# Computed values for crystals of three elements: mean nearest-neighbour distance and density of states near the Fermi level

Calculations with PBE in SIESTA 5.4.2 give the mean nearest-neighbour distance and density of states near the Fermi level of the 11 crystals of three elements listed in the table below. The mean atomic mass in the table is not a result of the calculations. It follows directly from the formula.

| crystal | structure | mean atomic mass (u) | mean nearest-neighbour distance (Å) | DOS within 0.2 eV of the Fermi level (states/eV per atom) |
|---|---|---|---|---|
| GaPt6Pb | P4/mmm | 181 | 2.787 | 0.54 |
| ZnPtSn2 | P-3m1 | 124 | 2.700 | 0.40 |
| CuAg5Sn2 | Pmm2 | 105 | 2.910 | 0.29 |
| MgCdAg2 | P4/mmm | 88 | 2.916 | 0.26 |
| Zn6GaBi | R-3m | 84 | 2.672 | 0.32 |
| RuPb2O4 | I4/mmm | 83 | 2.156 | 0.55 |
| NiPdSi | half-Heusler | 64 | 2.431 | 0.61 |
| HfVO4 | Cmmm | 49 | 1.974 | 0.52 |
| Mo3SiC4 | P-43m | 45 | 1.952 | 0.71 |
| Fe3NiP4 | Cm | 44 | 2.289 | 0.51 |
| YMg2B6 | Cmmm | 22 | 2.054 | 0.19 |

The mean nearest-neighbour distance spans a range from 1.952 Å for Mo3SiC4 up to 2.916 Å for MgCdAg2. On the whole, the mean nearest-neighbour distance is larger where the mean atomic mass is higher. This is a tendency, not a strict law. One departure from the rule is found in GaPt6Pb, whose mean atomic mass of 181 u is higher than the 88 u of MgCdAg2, while its mean nearest-neighbour distance of 2.787 Å is smaller than the 2.916 Å of MgCdAg2.